# Calculated maximum atomic spin moment, density and mean nearest-neighbour distance of crystals of three elements

For this numerical experiment the maximum atomic spin moment, density and mean nearest-neighbour distance of 9 crystals of three elements were calculated with PBEsol, using the unnamed plane-wave code, and the results are collected in the following table.

| crystal | structure | max. spin moment of an atom (μB) | density (g/cm³) | mean nearest-neighbour distance (Å) |
|---|---|---|---|---|
| Mn2CrTe3 | C2/m | 3.7 | 7.18 | 2.749 |
| CsFeBr4 | P4/mmm | 3.5 | 4.08 | 2.720 |
| Fe2NiPd5 | I4/mmm | 3.3 | 10.79 | 2.666 |
| Fe2NiIr | P4/mmm | 2.7 | 12.56 | 2.474 |
| KErH2 | P-3m1 | 2.5 | 4.33 | 2.548 |
| CaFeO2 | P4/mmm | 2.3 | 4.73 | 2.025 |
| FeMoGe | P-62m | 1.5 | 9.32 | 2.435 |
| CuWO4 | P2/c | 0.6 | 8.06 | 1.866 |
| GaCuO2 | P3m1 | 0.1 | 5.79 | 1.897 |

The mean nearest-neighbour distance spans a range from 1.866 Å for CuWO4 up to 2.749 Å for Mn2CrTe3. Crystals with a larger maximum atomic spin moment tend to have a larger mean nearest-neighbour distance as well, although the trend is not strict. Not all crystals follow the trend, as Fe2NiIr and KErH2 show. The maximum atomic spin moment is larger for Fe2NiIr (2.7 μB versus 2.5 μB), but the mean nearest-neighbour distance of Fe2NiIr, 2.474 Å, is smaller than that of KErH2, 2.548 Å.